Calculated densities of states near the Fermi level are given for 10 crystals of space group P3m1 that contain bismuth. The calculations used PBE and were run in FLEUR. Geometry relaxation had been carried out with PBEsol and was not repeated here. Unlike the other columns, the mean atomic mass is obtained from the formula and not computed.

```
crystal   mean atomic mass (u)  DOS within 0.2 eV of the Fermi level (states/eV per atom)
PdPtBiSb                 158.1                                                       0.53
HgSiBi2                  161.7                                                       0.51
CuAuSnBi                 147.1                                                       0.43
Hg2BiI                   184.3                                                       0.43
AuPdSnBi                 157.8                                                       0.41
CuAgAuBi                 144.3                                                       0.36
AuBiSe2                  141.0                                                       0.26
In2BiP                   117.4                                                       0.14
Ga3BiSbP                  95.1                                                       0.09
GaInBi2                  150.6                                                       0.09
```

Crystals with a higher mean atomic mass tend to have a higher density of states near the Fermi level as well, though not in every case. GaInBi2 and AuBiSe2 do not follow this tendency. GaInBi2 has the higher mean atomic mass (150.6 u against 141.0 u), but its density of states near the Fermi level (0.09 states/eV per atom) is lower than that of AuBiSe2 (0.26 states/eV per atom).